Here are 6 crystals that contain sodium. The columns show band gap, net spin moment per atom, elastic constant C13 and elastic constant C11. These are calculated values. The method is PBEsol, and the program is the unnamed code.

| crystal | structure | band gap (eV) | net moment per atom (μB) | C13 (GPa) | C11 (GPa) |
|---|---|---|---|---|---|
| NaCrS2 | R-3m | 0.86 | 0.750 | 36.68 | 139.8 |
| NaMnP | P4/nmm | 0.00 | 0.430 | 24.55 | 107.8 |
| Na3CrF6 | P-31c | 2.45 | 0.300 | 23.98 | 65.1 |
| Na3CrBr6 | P-31c | 1.67 | 0.300 | 11.59 | 26.1 |
| KNaMnCl6 | P312 | 1.69 | 0.333 | 8.80 | 23.1 |
| Na3CrI6 | P-31c | 1.46 | 0.300 | 9.83 | 20.3 |

Compare the elastic constant C11 with the net spin moment per atom. Crystals with a higher elastic constant C11 mostly have a larger net spin moment per atom too. This is a tendency, not a rule. Na3CrF6 and KNaMnCl6 break this trend. Na3CrF6 has the higher elastic constant C11 of the two, 65.1 GPa against 23.1 GPa. Yet its net spin moment per atom is smaller: 0.300 μB against 0.333 μB.